### Computed formation energy and maximum zone-centre phonon frequency without LO shift across a set of crystals that contain magnesium

Using MACE 0.3.16, the formation energy and maximum zone-centre phonon frequency without LO shift of the 15 crystals that contain magnesium collected in this table were computed with MACE-MPA-0.

```
crystal        structure  formation energy (eV/atom)  max. phonon at Γ, no LO shift (cm⁻¹)
Mg3GaInO6            R3m                      -2.377                                   607
MgGeO3               R-3                      -2.286                                   662
MgIn2O4           spinel                      -2.025                                   566
Mg2Zn2SnO5           R3m                      -1.915                                   560
Ca2MgS3               Cc                      -1.723                                   292
Mg3SeS2            I-4m2                      -1.358                                   335
Mg4ZnS5             C2/m                      -1.239                                   314
Mg2HgS3             P3m1                      -0.982                                   373
MgZn2Se3            Imm2                      -0.894                                   270
Mg2SbBr             R-3m                      -0.708                                   232
Mg2ZnCdTe4           R3m                      -0.686                                   254
LiMgP               Pnma                      -0.682                                   406
Mg2Pt       antifluorite                      -0.630                                   250
MgPd3         Cu3Au type                      -0.478                                   229
La2MgPb         P6_3/mmc                      -0.166                                   206
```

There is a general tendency for the formation energy to be lower where the maximum zone-centre phonon frequency without LO shift is higher. One deviation concerns LiMgP and Ca2MgS3, where the maximum zone-centre phonon frequency without LO shift is higher for LiMgP (406 cm⁻¹, compared with 292 cm⁻¹ for Ca2MgS3) but the formation energy of LiMgP (-0.682 eV/atom) is higher than that of Ca2MgS3 (-1.723 eV/atom).